### Results for crystals of three elements: density and mean nearest-neighbour distance

For this table we calculated the density and mean nearest-neighbour distance of 10 crystals of three elements, using MACE-MPA-0 as implemented in MACE. The mean atomic mass is not a calculated result. It follows directly from the formula.

```
crystal              mean atomic mass (u)  density (g/cm³)  mean nearest-neighbour distance (Å)
Ca3ZnO4 (Imm2)                      31.20            3.304                                2.172
SrGeO3 (R32)                        41.65            5.211                                2.057
Mn3GaCo4 (I4_1/amd)                 58.78            8.200                                2.485
CrBiO3 (P4mm)                       61.79            8.116                                2.062
Zn4CdSe5 (R3m)                      76.88            5.121                                2.503
Y2AsBr3 (P4/mmm)                    82.07            4.350                                2.825
K2ReBr6 (Fm-3m)                     82.65            4.008                                2.817
HfTiSe4 (I-4m2)                     90.37            5.899                                2.574
Gd2MgGe2 (P4/mbm)                   96.81            6.917                                2.799
AlAuTe2 (P-3m1)                    119.79            7.862                                2.914
```

As a rule of thumb for this set, the larger the mean nearest-neighbour distance, the higher the mean atomic mass, with some exceptions. An example that goes the other way: the mean nearest-neighbour distance of Y2AsBr3 (2.825 Å) is larger than that of HfTiSe4 (2.574 Å), and still Y2AsBr3 has a lower mean atomic mass, 82.07 u compared with 90.37 u. The mean nearest-neighbour distance spans from 2.057 Å for SrGeO3 up to 2.914 Å for AlAuTe2.